## Computed change in volume per atom, maximum atomic spin moment and distance to the site's neighbours across point defects in crystals that contain niobium

All values below come from PBEsol calculations in the unnamed plane-wave code and give the change in volume per atom, maximum atomic spin moment and distance to the site's neighbours of 9 point defects in crystals that contain niobium.

| crystal | crystal structure | defect | change in volume (%) | max. spin moment of an atom (μB) | mean distance to neighbours (Å) |
|---|---|---|---|---|---|
| LiNbO3 | R3c | Fe-doped, cell of 40 atoms | 0.10 | 3.18 | 2.11 |
| Ba2NbFeO6 | P4/mmm | Ca-doped, cell of 30 atoms | -1.49 | 3.06 | 2.81 |
| NbC | rock salt | Mn-doped, cell of 32 atoms | -1.12 | 2.33 | 2.16 |
| NbAl3 | I4/mmm | 11.1% Mn | -1.03 | 2.04 | 2.77 |
| NbV3O8 | C2/m | Ru-doped, cell of 48 atoms | -1.14 | 1.01 | 1.99 |
| NbAlCo2 | Heusler | Fe-doped, cell of 32 atoms | -0.11 | 1.00 | 2.55 |
| TiNbO4 | I-4m2 | Hf-doped, cell of 30 atoms | 2.36 | 0.36 | 2.07 |
| K3NbO8 | I-42m | N-doped, cell of 24 atoms | 1.41 | 0.31 | 1.36 |
| LaNbO4 | I4_1/a | 12.5% Hf | -0.04 | 0.10 | 1.98 |

Of all entries, Ca-doped Ba2NbFeO6 has the largest distance to the site's neighbours, 2.81 Å, and N-doped K3NbO8 the smallest, 1.36 Å. Sorting by maximum atomic spin moment roughly sorts by distance to the site's neighbours too: the larger the maximum atomic spin moment, the larger the distance to the site's neighbours, on the whole. Compare Fe-doped LiNbO3 with NbAl3 with 11.1% Mn: the maximum atomic spin moment of Fe-doped LiNbO3 is larger at 3.18 μB (against 2.04 μB), but its distance to the site's neighbours of 2.11 Å is smaller than the 2.77 Å of NbAl3 with 11.1% Mn. Of the crystals listed, 6 contain oxygen. Their mean distance to the site's neighbours is 2.05 Å, that of the others 2.49 Å.